The table below lists the maximum atomic spin moment and density of states near the Fermi level of 6 point defects in crystals that contain vanadium, all calculated with PBEsol in SIESTA. We did not relax the structures with the same method: that step had already been done with r2SCAN.

```
crystal   crystal structure                                     defect  max. spin moment of an atom (μB)  DOS within 0.4 eV of the Fermi level (states/eV per atom)
Nb4VSe8            P6_3/mmc                  I-doped, cell of 26 atoms                             2.033                                                       0.36
HfTi2VO8               Cmm2  O vacancy (site 4 of 4), cell of 23 atoms                             1.617                                                       0.30
NbV3O8                 Cmmm           O interstitial, cell of 25 atoms                             1.448                                                       0.36
VO2                P4_2/mnm                  W-doped, cell of 24 atoms                             1.320                                                       0.47
TaNbV2O8               Cmm2  V vacancy (site 2 of 2), cell of 23 atoms                             1.157                                                       0.26
V2AuPdS4              P-3m1                 In-doped, cell of 32 atoms                             0.783                                                       0.46
```

If we sort the crystals by density of states near the Fermi level, their maximum atomic spin moment follows no clear pattern.